Calculated band gap and formation energy of crystals of space group R3m that contain sulfur

For this exercise I calculated the band gap and formation energy of 20 crystals of space group R3m that contain sulfur with LDA, running Quantum ESPRESSO, and collected the results in the table below. I did not calculate the mean atomic mass. It comes directly from the chemical formula.

| crystal | mean atomic mass (u) | band gap (eV) | formation energy (eV/atom) |
|---|---|---|---|
| Hg5Te4S | 154.5 | 0.0 | −0.11 |
| Cd5Te4S | 110.5 | 0.2 | −0.38 |
| CdHgSeS | 106.0 | 0.0 | −0.39 |
| AgAuSeS | 104.0 | 0.0 | 0.11 |
| CdPbS2 | 95.9 | 1.0 | −0.47 |
| CdHgS2 | 94.3 | 0.0 | −0.45 |
| Cd2Sn2Se3S | 91.4 | 0.0 | −0.46 |
| WS2 | 82.7 | 0.8 | −1.03 |
| Zn3CdSe3S | 72.2 | 1.1 | −0.66 |
| BeHgS2 | 68.4 | 0.8 | −0.58 |
| Al4Cd2Se7S | 65.5 | 1.4 | −0.81 |
| MgSnSeS | 63.5 | 0.3 | −0.89 |
| MgZn3HgS5 | 58.1 | 0.9 | −0.86 |
| MgZn4PbS6 | 57.1 | 0.6 | −0.87 |
| BaTiS3 | 56.3 | 0.0 | −1.83 |
| Be3CdSe3S | 51.1 | 2.5 | −0.74 |
| MgZn3CdS5 | 49.3 | 1.6 | −0.95 |
| MgZn4CdS6 | 49.2 | 1.6 | −0.94 |
| ZnS | 48.7 | 2.2 | −0.90 |
| NiS | 45.4 | 0.0 | −0.58 |

As a rule, where the mean atomic mass is higher, the formation energy is higher too. Compare WS2 with NiS: with mean atomic mass values of 82.7 u and 45.4 u, the mean atomic mass of WS2 is higher. Its formation energy, however, is lower, at −1.03 eV/atom against −0.58 eV/atom. The highest formation energy in the table belongs to AgAuSeS (0.11 eV/atom), the lowest to BaTiS3 (−1.83 eV/atom). I find MgZn4PbS6 and BaTiS3 nearly matched in mean atomic mass (57.1 u, 56.3 u), while their formation energy values (−0.87 eV/atom, −1.83 eV/atom) are clearly different.